The table below holds gap between filled and empty levels and defect formation energy for 13 point defects in crystals that contain gallium. All values were calculated with r2SCAN using VASP 6.6.1.

| crystal | crystal structure | defect | gap between filled and empty levels (eV) | defect formation energy (eV) |
|---|---|---|---|---|
| AlGa2As2N | Pm | Al vacancy (next to 4 As), cell of 23 atoms | 0.000 | 2.85 |
| GaIn4P5 | R3m | In interstitial, cell of 31 atoms | 0.000 | 3.12 |
| Sc3AlGaN5 | Cm | N vacancy (next to 1 Al and 5 Sc), cell of 29 atoms | 0.000 | 4.39 |
| Al2Ga2Sb3As | Pm | Sb vacancy (site 3 of 3), cell of 31 atoms | 0.000 | 2.93 |
| Al2GaInN4 | Cm | Ga interstitial, cell of 33 atoms | 0.000 | 7.63 |
| Ga4InCu3O8 | Pmm2 | In-on-Ga antisite (site 1 of 2), cell of 32 atoms | 0.000 | 1.54 |
| Ga5Sb2As3 | Cm | Ga-on-Sb antisite (site 2 of 2), cell of 30 atoms | 0.000 | 1.44 |
| Mg2Al3GaO8 | R-3m | Ga-on-Mg antisite, cell of 28 atoms | 0.000 | 4.78 |
| GaInAs2 | R3m | In vacancy, cell of 27 atoms | 0.000 | 3.44 |
| Ga3InN4 | P3m1 | H interstitial, cell of 33 atoms | 0.000 | 1.79 |
| Ga3InAs4 | Amm2 | Ga vacancy (site 2 of 2), cell of 31 atoms | 0.000 | 3.70 |
| CrGaO3 | R3c | Cr vacancy, cell of 39 atoms | 0.174 | 7.23 |
| GaIn3P4 | Cm | In-on-Ga antisite, cell of 32 atoms | 1.110 | 0.13 |

Defect formation energy and gap between filled and empty levels show no consistent trend here.